Table of formation energy and density of states near the Fermi level for crystals that contain tantalum

For 14 crystals that contain tantalum, the formation energy and density of states near the Fermi level were calculated in VASP with LDA, and the table collects the results. The mean atomic mass came from the formula, not from the calculations.

| crystal | formation energy (eV/atom) | DOS within 0.2 eV of the Fermi level (states/eV per atom) | mean atomic mass (u) |
|---|---|---|---|
| Ta2VCN2 (Amm2) | -1.09 | 0.20 | 75 |
| Zr2TaC2N (P3m1) | -1.20 | 0.30 | 67 |
| TaNb2C3 (Immm) | -0.65 | 0.33 | 67 |
| Ta3MoC4 (Pmmm) | -0.47 | 0.39 | 86 |
| Ca2TaSnO6 (P4/mmm) | -2.76 | 0.42 | 48 |
| ZrTa3Si4 (Pmm2) | -0.36 | 0.45 | 93 |
| Ta3SiC2 (P-3m1) | -0.51 | 0.45 | 99 |
| TaMo5 (P2/m) | -0.07 | 0.51 | 110 |
| TaC (P-62m) | -0.12 | 0.63 | 96 |
| TaVSi (P3m1) | 0.05 | 0.63 | 87 |
| TaNbSiC (R3m) | -0.43 | 0.66 | 78 |
| Ta3Be2 (P4/mbm) | -0.15 | 0.78 | 112 |
| Ta3AgPtW3 (Pmmm) | 0.05 | 0.81 | 175 |
| Ta5Nb (Cmmm) | 0.00 | 1.31 | 166 |

Where the formation energy was higher, the density of states near the Fermi level was usually higher too. This did not hold for TaMo5 and TaNbSiC. TaMo5 had a higher formation energy (-0.07 eV/atom, against -0.43 eV/atom for TaNbSiC), and yet its density of states near the Fermi level was lower: 0.51 states/eV per atom against 0.66 states/eV per atom. Another pair that did not follow the tendency was TaVSi and Ta3Be2. TaVSi had the higher formation energy (0.05 eV/atom versus -0.15 eV/atom), but its density of states near the Fermi level was lower, at 0.63 states/eV per atom against 0.78 states/eV per atom.